**Elemental crystals: calculated entropy at 298 K, mean nearest-neighbour distance and bulk modulus**

The following values of entropy at 298 K, mean nearest-neighbour distance and bulk modulus were obtained from PET-OMAD-S calculations in UPET for 16 elemental crystals.

| crystal | structure | entropy at 298 K (J/(K·mol of atoms)) | mean nearest-neighbour distance (Å) | bulk modulus (GPa) |
|---|---|---|---|---|
| Rh | fcc | 29.8 | 2.67 | 274.9 |
| Li | bcc | 28.1 | 2.97 | 13.3 |
| Ir | fcc | 34.3 | 2.71 | 385.7 |
| Pt | fcc | 40.4 | 2.77 | 263.6 |
| Li | fcc | 26.7 | 3.06 | 13.4 |
| Fe | fcc | 25.0 | 2.41 | 300.3 |
| Tc | hcp | 32.5 | 2.69 | 276.0 |
| Al | fcc | 26.5 | 2.84 | 81.6 |
| Lu | hcp | 49.3 | 3.35 | 47.5 |
| Ag | P6_3/mmc | 40.9 | 2.86 | 113.0 |
| Y | hcp | 44.9 | 3.48 | 36.1 |
| P | R-3m | 21.4 | 2.30 | 70.9 |
| In | Cmce | 50.8 | 2.84 | 39.4 |
| Os | hcp | 31.2 | 2.67 | 384.0 |
| Bi | R-3m | 55.0 | 3.08 | 34.2 |
| Sr | bcc | 52.9 | 4.05 | 11.6 |

The highest entropy at 298 K in the table belongs to Bi, at 55.0 J/(K·mol of atoms), and the lowest to P, at 21.4 J/(K·mol of atoms). As a general tendency, the mean nearest-neighbour distance is larger where the entropy at 298 K is higher. One exception concerns Ir and Li (fcc). The entropy at 298 K is higher for Ir (34.3 J/(K·mol of atoms)) than for Li (fcc) (26.7 J/(K·mol of atoms)), while the mean nearest-neighbour distance of Ir, at 2.71 Å, is smaller than that of Li (fcc), at 3.06 Å.